# Surface energy, density of states near the Fermi level and work function of films that contain germanium

We ran PBEsol calculations in GPAW for 13 films that contain germanium, and the table gives their surface energy, density of states near the Fermi level and work function.

```
crystal          crystal structure    film  surface energy (J/m²)  DOS within 0.2 eV of the Fermi level (states/eV per atom)  work function (eV)
WSiGe(100)                    I4mm   8.1 Å                   2.55                                                      0.547                 4.9
VW3Si6Ge2(100)                C2/m   7.9 Å                   2.33                                                      0.639                 4.4
TiRuGe(001)                 P4/nmm  18.2 Å                   1.04                                                      0.446                 3.9
Pd2SiGe(010)                P2_1/m   3.5 Å                   1.29                                                      0.533                 4.6
Ni3Ge(111)              Cu3Au type   4.1 Å                   1.89                                                      1.475                 5.0
CoPdGe2(100)                Pmn2_1  10.2 Å                   1.64                                                      0.496                 4.6
Ni2SiGe(001)                  P2_1   4.6 Å                   0.88                                                      0.422                 4.6
TiTaSi2Ge2(100)                 C2   4.2 Å                   1.65                                                      0.485                 4.4
Ca2AgGe(010)                  Amm2   7.7 Å                   0.80                                                      0.605                 3.0
NiRuGe2(001)                P2_1/m  18.9 Å                   1.79                                                      0.405                 4.6
MoSiGe(100)                   Pnma  12.4 Å                   2.29                                                      0.431                 5.0
Ti2SiGe3(100)                   C2   4.3 Å                   1.46                                                      0.752                 4.5
CoAuSiGe(100)               Pmn2_1   3.6 Å                   1.21                                                      0.724                 4.6
```

In this table, the density of states near the Fermi level and the surface energy are not related in any clear way. Of all entries, Ni3Ge(111) has the highest density of states near the Fermi level (1.475 states/eV per atom) and NiRuGe2(001) the lowest density of states near the Fermi level (0.405 states/eV per atom).